Values for mean nearest-neighbour distance, bulk modulus and maximum zone-centre phonon frequency without LO shift of 11 crystals that contain bismuth come from PBEsol calculations run in GPAW 26.7.0.

| crystal | structure | mean nearest-neighbour distance (Å) | bulk modulus (GPa) | max. phonon at Γ, no LO shift (cm⁻¹) |
|---|---|---|---|---|
| LuBi | rock salt | 3.065 | 62 | 120 |
| AlInBiP | P3m1 | 2.512 | 53 | 399 |
| CaBi3 | Cu3Au type | 3.477 | 51 | 141 |
| CaMg2BiAs | P3m1 | 2.816 | 45 | 259 |
| AlGa2Bi3 | I-4m2 | 2.741 | 43 | 292 |
| AlInBi2 | P-4m2 | 2.796 | 40 | 271 |
| InBi | zinc blende | 2.902 | 37 | 143 |
| RbBiTe2 | R-3m | 3.259 | 28 | 129 |
| Na6BiP | P-6m2 | 2.948 | 21 | 215 |
| Na3Bi | Fm-3m | 3.290 | 21 | 155 |
| CsNa2Bi | Heusler | 3.520 | 17 | 125 |

The maximum zone-centre phonon frequency without LO shift and the mean nearest-neighbour distance tend to move in opposite directions: higher maximum zone-centre phonon frequency without LO shift, smaller mean nearest-neighbour distance. One exception is CaBi3. Its maximum zone-centre phonon frequency without LO shift is higher than that of LuBi (141 cm⁻¹ vs 120 cm⁻¹), but its mean nearest-neighbour distance is larger (3.477 Å vs 3.065 Å). AlInBiP has the highest maximum zone-centre phonon frequency without LO shift (399 cm⁻¹), LuBi the lowest (120 cm⁻¹).